We report the maximum zone-centre phonon frequency without LO shift, formation energy and mean nearest-neighbour distance of 13 crystals of four elements. All values were obtained from MACE-MPA-0 calculations performed with MACE 0.3.16.

<table>
<tr><th>crystal</th><th>structure</th><th>max. phonon at Γ, no LO shift (cm⁻¹)</th><th>formation energy (eV/atom)</th><th>mean nearest-neighbour distance (Å)</th></tr>
<tr><td>YAl2GaN4</td><td>Cm</td><td>690</td><td>-1.08</td><td>1.9539</td></tr>
<tr><td>ScGaIn2Te6</td><td>P-6m2</td><td>275</td><td>-0.37</td><td>2.8680</td></tr>
<tr><td>MnCoPdPt</td><td>Pmm2</td><td>199</td><td>-0.16</td><td>2.6785</td></tr>
<tr><td>AlInSbN</td><td>P-4m2</td><td>495</td><td>-0.13</td><td>2.2348</td></tr>
<tr><td>Ti2Ta2Si3Ge</td><td>Pmm2</td><td>352</td><td>-0.37</td><td>2.5442</td></tr>
<tr><td>NbAlPb2O6</td><td>P4/mmm</td><td>655</td><td>-2.23</td><td>2.1176</td></tr>
<tr><td>MnFeNiPt</td><td>R3m</td><td>253</td><td>-0.01</td><td>2.5491</td></tr>
<tr><td>Mg2ZnHgO4</td><td>P4/mmm</td><td>524</td><td>-1.66</td><td>2.2561</td></tr>
<tr><td>Ti2Cu3IrW2</td><td>I4mm</td><td>237</td><td>-0.05</td><td>2.6040</td></tr>
<tr><td>Mn2AlInCo4</td><td>R-3m</td><td>346</td><td>-0.15</td><td>2.4445</td></tr>
<tr><td>SiGeSn2S8</td><td>Pmmm</td><td>348</td><td>-0.12</td><td>2.4148</td></tr>
<tr><td>Na2TaNbO6</td><td>R-3</td><td>908</td><td>-2.69</td><td>2.0865</td></tr>
<tr><td>Ba2HfNbO6</td><td>P4/mmm</td><td>627</td><td>-3.20</td><td>2.2592</td></tr>
</table>

A higher maximum zone-centre phonon frequency without LO shift is, for the most part, accompanied by a lower formation energy. This tendency is not without exceptions. Although AlInSbN has the higher maximum zone-centre phonon frequency without LO shift (495 cm⁻¹ against 275 cm⁻¹ for ScGaIn2Te6), its formation energy of -0.13 eV/atom is higher than that of ScGaIn2Te6, -0.37 eV/atom. Crystals that contain niobium, 3 in number, show a mean formation energy of -2.71 eV/atom, whereas the others show a mean of -0.41 eV/atom.